**A survey of minimum direct gap and density in crystals of space group Immm**

What follows is a table of 15 crystals of space group Immm, each given with its minimum direct gap and density. None of these figures was measured: they come from calculations with PBE, carried out in SIESTA 5.4.2.

```
crystal,minimum direct gap (eV),density (g/cm³)
K2MgO2,1.13,2.4
K2ZnO2,0.65,3.2
Li2TiO3,2.37,3.4
K2PdO2,1.27,4.0
Li2PdO2,1.65,4.7
YAl2N3,1.94,4.7
Ca2Zn3O5,1.51,4.8
Rb2PtS2,1.77,5.3
MgZn2O3,2.28,5.6
Sc2InN3,1.60,5.6
YGa2N3,0.65,6.4
Na2PtO2,1.88,6.4
Y2InN3,1.41,6.4
YIn2N3,0.35,7.2
Zr2HfO6,3.51,7.5
```

The density ranges from 2.4 g/cm³ for K2MgO2 to 7.5 g/cm³ for Zr2HfO6. In this table, the density and the minimum direct gap show no clear relation to each other.

PBE usually gives volumes slightly larger than those measured, and therefore densities that are slightly too low.